## Mean nearest-neighbour distance and band gap of films that contain phosphorus

The table lists the mean nearest-neighbour distance and band gap of 17 films that contain phosphorus, calculated with PBEsol in Quantum ESPRESSO 7.5.

```
crystal             crystal structure                     film  mean nearest-neighbour distance (Å)  band gap (eV)
Nb6AsP5(010)                     Imm2                    5.0 Å                                 2.46           0.00
B2PN(11-20)                       R3m                    4.3 Å                                 1.61           0.00
B3SbP2(110)                         –  10 Å, Sb at the surface                                 1.96           0.00
TiP(11-20)                   P6_3/mmc                    5.2 Å                                 2.35           0.00
Ta2Nb2PN3(10-10)                    –   10 Å, P at the surface                                 2.22           0.00
Ca2SiGeB2P2(100)                    –   8 Å, Si at the surface                                 2.18           0.00
Nb2AsP(010)                      Imm2                    6.8 Å                                 2.49           0.00
TaNbP2(010)                      Pmm2                    8.3 Å                                 2.45           0.00
NbPS(001)                        Immm                   11.9 Å                                 2.44           0.00
Ba2TlPCl2(11-20)                P-6m2                    6.6 Å                                 2.97           0.17
Al3GaIn2As3P3(010)                 Cm                    6.1 Å                                 2.40           0.41
Al6SbAs3P2(10-10)                P31m                    6.0 Å                                 2.39           0.84
In5Sb3P2(100)                    Imm2                    8.9 Å                                 2.62           0.95
Al2In3P5(100)                   I-4m2                    8.1 Å                                 2.43           1.14
Al3AsP2(100)                        –   8 Å, As at the surface                                 2.35           1.21
AgPS3(010)                       C2/m                   10.1 Å                                 2.12           1.45
AlP(11-20)                   wurtzite                    9.6 Å                                 2.33           1.80
```

Among the listed crystals, the mean nearest-neighbour distance of Ba2TlPCl2(11-20) is largest and that of B2PN(11-20) is smallest, with 2.97 Å and 1.61 Å respectively. No clear relation between the band gap and the mean nearest-neighbour distance is seen in this table.